### Table of maximum zone-centre phonon frequency without LO shift, shear modulus and Debye temperature for crystals that contain arsenic

The table lists the maximum zone-centre phonon frequency without LO shift, shear modulus and Debye temperature of 10 crystals that contain arsenic, calculated with PET-OMat-S+D3(BJ) in UPET. Unlike the other columns, the mean atomic mass was fixed by the formula alone.

```json
[
  {"crystal": "B3AsP2", "structure": "Imm2", "max. phonon at Γ, no LO shift (cm⁻¹)": 810, "shear modulus (GPa)": 141.4, "mean atomic mass (u)": 28.22, "elastic Debye temperature (K)": 860},
  {"crystal": "CrAsO4", "structure": "Cmcm", "max. phonon at Γ, no LO shift (cm⁻¹)": 876, "shear modulus (GPa)": 64.5, "mean atomic mass (u)": 31.82, "elastic Debye temperature (K)": 548},
  {"crystal": "Al4AsP3", "structure": "R3m", "max. phonon at Γ, no LO shift (cm⁻¹)": 464, "shear modulus (GPa)": 44.7, "mean atomic mass (u)": 34.47, "elastic Debye temperature (K)": 486},
  {"crystal": "Al3AsP2", "structure": "Imm2", "max. phonon at Γ, no LO shift (cm⁻¹)": 441, "shear modulus (GPa)": 43.9, "mean atomic mass (u)": 36.30, "elastic Debye temperature (K)": 470},
  {"crystal": "Al3SbAsP", "structure": "Cm", "max. phonon at Γ, no LO shift (cm⁻¹)": 419, "shear modulus (GPa)": 36.6, "mean atomic mass (u)": 51.43, "elastic Debye temperature (K)": 368},
  {"crystal": "Ga2AsP", "structure": "P3m1", "max. phonon at Γ, no LO shift (cm⁻¹)": 347, "shear modulus (GPa)": 43.1, "mean atomic mass (u)": 61.34, "elastic Debye temperature (K)": 359},
  {"crystal": "Sr3AsCl3", "structure": "Pm-3m", "max. phonon at Γ, no LO shift (cm⁻¹)": 182, "shear modulus (GPa)": 22.6, "mean atomic mass (u)": 63.45, "elastic Debye temperature (K)": 272},
  {"crystal": "Al2Ga4Sb3As3", "structure": "P3m1", "max. phonon at Γ, no LO shift (cm⁻¹)": 331, "shear modulus (GPa)": 32.3, "mean atomic mass (u)": 76.91, "elastic Debye temperature (K)": 286},
  {"crystal": "AlGa2Sb2As", "structure": "Imm2", "max. phonon at Γ, no LO shift (cm⁻¹)": 342, "shear modulus (GPa)": 32.0, "mean atomic mass (u)": 80.81, "elastic Debye temperature (K)": 280},
  {"crystal": "In3SbAs2", "structure": "Cm", "max. phonon at Γ, no LO shift (cm⁻¹)": 211, "shear modulus (GPa)": 22.0, "mean atomic mass (u)": 102.68, "elastic Debye temperature (K)": 211}
]
```

Where the Debye temperature was higher, the shear modulus was usually higher too. This did not hold for Al3SbAsP and Ga2AsP. Al3SbAsP had a higher Debye temperature (368 K, against 359 K for Ga2AsP), and yet its shear modulus was lower: 36.6 GPa against 43.1 GPa. Across the table, the 4 crystals that contain antimony had a mean Debye temperature of 286 K, and the others one of 499 K.